For 7 crystals of space group I-42m that contain oxygen we calculated the band gap and mean nearest-neighbour distance with r2SCAN in VASP 6.6.1, and the results are in the table below. Unlike the other columns, the mean atomic mass needs no calculation beyond the formula.

```
crystal	band gap (eV)	mean atomic mass (u)	mean nearest-neighbour distance (Å)
SrCaRu2O6	0.0	42.58	2.06
CaLi2GeO4	5.0	23.82	1.89
Li3VO4	4.4	16.97	1.81
ZrSn3O8	2.5	47.95	2.02
SrLaZr2O6	0.0	50.50	2.20
LaLuTi2O6	0.0	50.56	2.08
SrCaTi2O6	2.6	31.94	2.07
```

If we split the table, the 3 crystals that contain strontium average 0.9 eV in band gap, and the remaining ones 3.0 eV. On the whole, the band gap and the mean atomic mass move in opposite directions: a larger band gap tends to come with a lower mean atomic mass. CaLi2GeO4 and Li3VO4 go the other way. Although the band gap of CaLi2GeO4 (5.0 eV) is larger than that of Li3VO4 (4.4 eV), the mean atomic mass of CaLi2GeO4 (23.82 u) is higher than that of Li3VO4 (16.97 u).